### The maximum gap near the Fermi level and substitution energy of gallium-doped crystals

This table brings together 14 gallium-doped crystals and reports their maximum gap near the Fermi level and substitution energy, which we compute with PBE in VASP 6.6.1.

```
crystal,crystal structure,defect,max. gap near the Fermi level (eV),substitution energy (eV)
SiGeN2O,Cm,"Ga-doped, cell of 30 atoms",3.1,4.0
SiGeO4,P-42_1m,"Ga-doped, cell of 24 atoms",2.8,1.0
SiC,P6_3mc,"Ga-doped, cell of 32 atoms",1.9,2.5
SiGe,Pmma,"Ga-doped, cell of 32 atoms",0.3,0.4
Si2SnC3,Cm,"Ga-doped, cell of 24 atoms",1.0,1.9
AlCuS2,I-42d,"Ga-doped, cell of 32 atoms",1.5,1.0
SrTi2PbO6,I4mm,"Ga-doped, cell of 40 atoms",1.2,0.8
Mg2Zn5O7,R3m,"Ga-doped, cell of 42 atoms",0.6,0.0
Si3Ge,Pm,"Ga-doped, cell of 24 atoms",0.3,0.5
Li2VAlO4,P2/m,"Ga-doped, cell of 32 atoms",1.9,3.1
Na2ZnGeO4,C2/m,"Ga-doped, cell of 32 atoms",1.6,0.3
TiSnO4,I-4m2,"Ga-doped, cell of 30 atoms",2.3,1.2
ZnSnO3,R3c,"Ga-doped, cell of 40 atoms",0.8,-0.4
HfGeO4,P6_3mc,"Ga-doped, cell of 36 atoms",4.3,2.2
```

Crystals with a higher substitution energy tend to have a larger maximum gap near the Fermi level as well. Compare Ga-doped Si2SnC3 with Ga-doped Na2ZnGeO4: the substitution energy of Ga-doped Si2SnC3, 1.9 eV, exceeds that of Ga-doped Na2ZnGeO4, 0.3 eV, yet the maximum gap near the Fermi level of Ga-doped Si2SnC3, 1.0 eV, is smaller than the 1.6 eV of Ga-doped Na2ZnGeO4. The 3 crystals that contain zinc have a mean substitution energy of 0.0 eV, the others one of 1.7 eV. Each defect is neutral, and its energy counts atoms as exchanged with the pure elements.